# Log entry: mean nearest-neighbour distance and bulk modulus of crystals that contain indium

This entry collects mean nearest-neighbour distance and bulk modulus of 12 crystals that contain indium. We calculated everything with PET-OMAD-S, using UPET.

| crystal | structure | mean nearest-neighbour distance (Å) | bulk modulus (GPa) |
|---|---|---|---|
| AlInCu2Se4 | I-4 | 2.421 | 64.61 |
| ZnAlInSe4 | I-4 | 2.447 | 36.08 |
| InGeB | P6_3/mmc | 2.454 | 63.58 |
| Al2InSbP2 | I-4m2 | 2.469 | 64.99 |
| AlGaIn6P8 | Pm | 2.474 | 68.60 |
| AlIn4BBi4P2 | C222 | 2.521 | 48.75 |
| Ga2InSb2As | I-4m2 | 2.605 | 49.31 |
| GaInCdTe4 | I-4 | 2.691 | 27.01 |
| GaIn2Sb3 | P3m1 | 2.734 | 43.32 |
| Sr3Al6InCd2Sb3 | P31m | 2.809 | 41.19 |
| Lu2Al3In3 | Pmm2 | 2.966 | 69.17 |
| Sc2AlIn5 | I4/mmm | 3.100 | 72.59 |

The bulk modulus of Sc2AlIn5 is highest in the table at 72.59 GPa, while that of GaInCdTe4 is lowest at 27.01 GPa. Mean nearest-neighbour distance and bulk modulus look unrelated in this set, at least as far as we can tell from the table. For ZnAlInSe4 and AlGaIn6P8 the mean nearest-neighbour distance is close, 2.447 Å against 2.474 Å. The bulk modulus is not: 36.08 GPa against 68.60 GPa.